The values of electron affinity, ionisation energy and minimum direct gap in this table are calculated, not measured. They come from PBEsol runs in SIESTA 5.4.2 for 12 films that contain tin.

```
crystal         crystal structure                    film  electron affinity (eV)  ionisation energy (eV)  minimum direct gap (eV)
Li2SnN2(11-20)              P-3m1                   6.5 Å                   3.447                    4.23                    0.873
SiSn(11-20)              wurtzite         6.3 Å, H-capped                   3.026                    5.01                    2.323
MgSnSb2(11-20)                R3m                   9.3 Å                   4.395                    4.74                    0.470
Hf3Sn2O10(100)                  –  9 Å, Sn at the surface                   5.096                    5.41                    0.581
GeSnO4(100)                     –  10 Å, O at the surface                   7.332                    7.77                    0.460
Ge2SnTe3(010)                  Cm                   6.4 Å                   4.152                    4.63                    0.524
Si3Sn(100)                   Pmma         7.9 Å, H-capped                   3.703                    4.60                    0.897
GeSn(11-20)                  P3m1         6.5 Å, H-capped                   3.575                    4.55                    1.105
Sn2SeS(11-20)                R-3m                   4.1 Å                   3.534                    4.76                    1.452
Ge2Sn(11-20)                P-3m1         6.3 Å, H-capped                   3.506                    4.58                    1.319
HfSnO4(010)                  Cmmm                  10.2 Å                   5.722                    6.91                    1.261
SnC(11-20)               wurtzite         7.1 Å, H-capped                   2.065                    4.73                    2.728
```

Of all entries, GeSnO4(100) shows the largest electron affinity (7.332 eV). The smallest electron affinity belongs to SnC(11-20) (2.065 eV). Sorting by minimum direct gap roughly sorts by electron affinity in the opposite direction. The match is not exact.

HfSnO4(010) and Li2SnN2(11-20) do not fit the tendency. The minimum direct gap is 1.261 eV for HfSnO4(010) and 0.873 eV for Li2SnN2(11-20). The electron affinity is 5.722 eV for HfSnO4(010) and 3.447 eV for Li2SnN2(11-20), so the electron affinity of HfSnO4(010) is larger. The mean electron affinity is 6.050 eV for the 3 crystals that contain oxygen. It is 3.489 eV for the remaining ones.